### Computed Young's modulus, elastic constant C13 and elastic constant C33 across crystals of space group P-3m1

All values below come from PET-MAD-S 1.6 calculations in UPET 0.3.1 and give the Young's modulus, elastic constant C13 and elastic constant C33 of 13 crystals of space group P-3m1.

```
crystal     Young's modulus (GPa)  C13 (GPa)  C33 (GPa)
Cu3AuSn4                     76.6         54     155.56
Rb4TaGaF12                   31.2         11      23.02
SrCa2F6                     100.8         57     130.96
ZnIr2Si2                    172.2        156     232.61
Pb3Se2S                      61.8         41      68.25
CdPb2S3                      68.8         48      95.32
Ta5MoC6                     357.4        201     382.06
Pb3SeS2                      66.1         43      72.72
CdAuSn2                      39.5         42      81.04
Hf3TaNb2C6                  421.8        155     428.25
Cs2NaBr3                     15.3         13      26.43
NbAl5                        56.4         72     173.14
Ge3C                        142.8         52     239.17
```

The elastic constant C13 is highest for Ta5MoC6, at 201 GPa, and lowest for Rb4TaGaF12, at 11 GPa. A higher elastic constant C33 mostly goes with a higher elastic constant C13. Compare Ge3C with SrCa2F6: the elastic constant C33 of Ge3C is higher at 239.17 GPa (against 130.96 GPa), but its elastic constant C13 of 52 GPa is lower than the 57 GPa of SrCa2F6. Crystals that contain carbon (3 in the table) average 136 GPa in elastic constant C13, against 54 GPa for the others.